The following table collects calculated mean nearest-neighbour distance and band gap for 14 films that contain magnesium. We obtain them with PBEsol in Quantum ESPRESSO.

\begin{tabular}{lrrrr}
\hline
crystal & crystal structure & film & mean nearest-neighbour distance (Å) & band gap (eV) \\
\hline
Mg2P2O7(110) & C2/m & 5.0 Å & 1.626 & 4.62 \\
MgZn2O3(11-20) & P3m1 & 4.8 Å & 1.888 & 1.96 \\
MgZnO2(010) & Cm & 4.9 Å & 1.901 & 2.17 \\
MgCo3O4(100) & C2/m & 14.3 Å & 1.982 & 0.00 \\
La2MgTiO6(010) & P2\_1/c & 11.1 Å & 2.024 & 2.95 \\
SrMgO2(001) & Pnma & 10.8 Å & 2.089 & 2.90 \\
MgCd4Te2Se3(11-20) & R3m & 4.4 Å & 2.592 & 2.08 \\
MgHgS2(110) & P4/mmm & 10.7 Å & 2.612 & 0.00 \\
Mg2Si(110) & antifluorite & 8.9 Å & 2.694 & 0.52 \\
MgAl(001) & Fd-3m & 4.2 Å & 2.748 & 0.00 \\
MgAu(110) & CsCl type & 18.4 Å & 2.796 & 0.00 \\
Ca2MgSi2Pb(010) & – & 9 Å, Pb at the surface & 2.818 & 0.00 \\
Li2MgTl(110) & Heusler & 4.7 Å & 2.947 & 0.00 \\
MgPb2(11-20) & P-6m2 & 3.5 Å & 3.094 & 0.00 \\
\hline
\end{tabular}

- In most cases, a crystal with a larger band gap shows a smaller mean nearest-neighbour distance.
- Mg2Si(110) runs against this tendency: its band gap is larger than that of MgCo3O4(100) (0.52 eV against 0.00 eV), yet its mean nearest-neighbour distance is larger (2.694 Å against 1.982 Å).
- Compare La2MgTiO6(010) with MgZn2O3(11-20) as well. Here the larger band gap belongs to La2MgTiO6(010) (2.95 eV, while MgZn2O3(11-20) has 1.96 eV), and still La2MgTiO6(010) shows a larger mean nearest-neighbour distance, namely 2.024 Å against 1.888 Å.
- Of all entries, MgPb2(11-20) has the largest mean nearest-neighbour distance, at 3.094 Å, and Mg2P2O7(110) the smallest mean nearest-neighbour distance, at 1.626 Å.